Hydrogen interstitials and their density of states near the Fermi level, maximum shift of a host atom and defect formation energy

The following table gives the density of states near the Fermi level, maximum shift of a host atom and defect formation energy of 8 hydrogen interstitials, as calculated with PBEsol in the unnamed code.

```json
[
  {"crystal": "TaNbP2", "crystal structure": "Cm", "defect": "H interstitial, cell of 37 atoms", "DOS within 0.4 eV of the Fermi level (states/eV per atom)": 0.21, "max. shift of a host atom (Å)": 0.03, "defect formation energy (eV)": -0.204},
  {"crystal": "MgNbPt2", "crystal structure": "P4/mmm", "defect": "H interstitial, cell of 33 atoms", "DOS within 0.4 eV of the Fermi level (states/eV per atom)": 0.41, "max. shift of a host atom (Å)": 0.06, "defect formation energy (eV)": 0.125},
  {"crystal": "Th3HfPd12", "crystal structure": "P-3m1", "defect": "H interstitial, cell of 33 atoms", "DOS within 0.4 eV of the Fermi level (states/eV per atom)": 0.25, "max. shift of a host atom (Å)": 0.07, "defect formation energy (eV)": 0.476},
  {"crystal": "Nb", "crystal structure": "bcc", "defect": "H interstitial, cell of 33 atoms", "DOS within 0.4 eV of the Fermi level (states/eV per atom)": 1.27, "max. shift of a host atom (Å)": 0.08, "defect formation energy (eV)": -0.552},
  {"crystal": "Ti2CN", "crystal structure": "Pmmn", "defect": "H interstitial, cell of 33 atoms", "DOS within 0.4 eV of the Fermi level (states/eV per atom)": 0.29, "max. shift of a host atom (Å)": 0.11, "defect formation energy (eV)": 1.308},
  {"crystal": "Zr3AlIn2", "crystal structure": "P4/mmm", "defect": "H interstitial, cell of 25 atoms", "DOS within 0.4 eV of the Fermi level (states/eV per atom)": 0.65, "max. shift of a host atom (Å)": 0.12, "defect formation energy (eV)": -0.225},
  {"crystal": "ScN", "crystal structure": "rock salt", "defect": "H interstitial, cell of 33 atoms", "DOS within 0.4 eV of the Fermi level (states/eV per atom)": 0.07, "max. shift of a host atom (Å)": 0.12, "defect formation energy (eV)": 0.737},
  {"crystal": "ScAl", "crystal structure": "R-3m", "defect": "H interstitial, +4.5% biaxial strain in the (111) plane, cell of 33 atoms", "DOS within 0.4 eV of the Fermi level (states/eV per atom)": 0.63, "max. shift of a host atom (Å)": 0.34, "defect formation energy (eV)": -0.101}
]
```

The density of states near the Fermi level was highest for the H interstitial in Nb, at 1.27 states/eV per atom, and lowest for the H interstitial in ScN, at 0.07 states/eV per atom. A tendency was apparent for the defect formation energy to be lower in crystals whose density of states near the Fermi level was higher. A comparison of the H interstitial in MgNbPt2 and the H interstitial in TaNbP2 gave a contrary result: the H interstitial in MgNbPt2 had a higher density of states near the Fermi level (0.41 states/eV per atom, against 0.21 states/eV per atom for the H interstitial in TaNbP2), but its defect formation energy was higher (0.125 eV, against -0.204 eV).